Listed below are the work function and surface energy of 9 films that contain cobalt. None of the values is taken from experiment: each was calculated with PBE, with VASP used for the runs.

| crystal | crystal structure | film | work function (eV) | surface energy (J/m²) |
|---|---|---|---|---|
| CoMoSi(110) | half-Heusler | 3.9 Å | 4.575 | 2.077 |
| Al2CoPt2(010) | Imm2 | 7.4 Å | 4.736 | 1.685 |
| CdCo2Si(110) | P4/mmm | 7.9 Å | 4.501 | 1.528 |
| Co2SiGe(100) | P2_1 | 9.1 Å | 4.510 | 1.434 |
| CoCu3Ag(010) | Imm2 | 3.7 Å | 4.538 | 1.371 |
| CoAuSi2(100) | Pmn2_1 | 5.3 Å | 4.598 | 1.264 |
| Al2Tl2CoAu(11-20) | R-3m | 4.2 Å | 4.229 | 0.802 |
| CoGe(110) | CsCl type | 8.3 Å | 4.604 | 0.640 |
| Co2PBr(11-20) | P-6m2 | 6.5 Å | 5.184 | 0.532 |

The surface energy and the work function appear to vary independently of each other in this set.